Below are density of states near the Fermi level and maximum atomic spin moment of 10 point defects in crystals that contain palladium, all computed with r2SCAN in the unnamed plane-wave code.

```
crystal     crystal structure                                                             defect  DOS within 0.4 eV of the Fermi level (states/eV per atom)  max. spin moment of an atom (μB)
NiPdGe                 P4/nmm                                                             25% Fe                                                      0.336                             2.228
MnPd2                    Pnma                         Pd vacancy (site 2 of 2), cell of 23 atoms                                                      0.347                             4.194
CoPdO2                   R-3m                                       Co vacancy, cell of 27 atoms                                                      0.364                             0.178
InAuPd2Sn                P3m1                                         Fe-doped, cell of 30 atoms                                                      0.420                             2.632
MnPd                CsCl type                                         Fe-doped, cell of 32 atoms                                                      0.524                             4.297
NbCuPd6                P4/mmm                                         Fe-doped, cell of 32 atoms                                                      0.636                             3.663
Ni4PdPt2                  R3m                                                             25% Al                                                      0.741                             1.028
FeNi4Pd2Pt               P4mm  Fe-on-Ni antisite (next to 4 Ni, 4 Pd and 4 Pt), cell of 32 atoms                                                      0.869                             3.361
FePd4                    R-3m                                                             25% Cr                                                      1.020                             3.348
Pd                        fcc                                                           12.5% Re                                                      1.167                             1.261
```

The largest maximum atomic spin moment belongs to Fe-doped MnPd (4.297 μB), the smallest to the Co vacancy in CoPdO2 (0.178 μB). The maximum atomic spin moment does not follow the density of states near the Fermi level in any clear way.